**Computed transverse speed of sound, elastic constant C12 and refractive index of crystals of space group R-3m**

We calculated transverse speed of sound, elastic constant C12 and refractive index for 7 crystals of space group R-3m. The method was PBE, and the program was VASP.

\begin{tabular}{lrrr}
\hline
crystal & transverse speed of sound (km/s) & C12 (GPa) & long-wavelength refractive index \\
\hline
InAlN2 & 4.321 & 127.9 & 2.8 \\
ScGaN2 & 4.034 & 127.2 & 3.0 \\
LiAlO2 & 5.510 & 86.4 & 1.7 \\
NaLi6BiO6 & 2.548 & 68.2 & 2.0 \\
RbLi6BiO6 & 3.229 & 56.3 & 2.0 \\
BaMgS2 & 2.483 & 43.0 & 2.4 \\
KBiS2 & 2.217 & 20.6 & 2.7 \\
\hline
\end{tabular}

Of all entries, InAlN2 has the highest elastic constant C12 (127.9 GPa). KBiS2 has the lowest (20.6 GPa). The elastic constant C12 and the transverse speed of sound tend to rise together.

The tendency does not hold for InAlN2 and LiAlO2. InAlN2 has a higher elastic constant C12 (127.9 GPa vs. 86.4 GPa). Its transverse speed of sound is nonetheless lower (4.321 km/s vs. 5.510 km/s). For the 3 crystals that contain bismuth, the mean elastic constant C12 is 48.4 GPa. For the rest it is 96.1 GPa.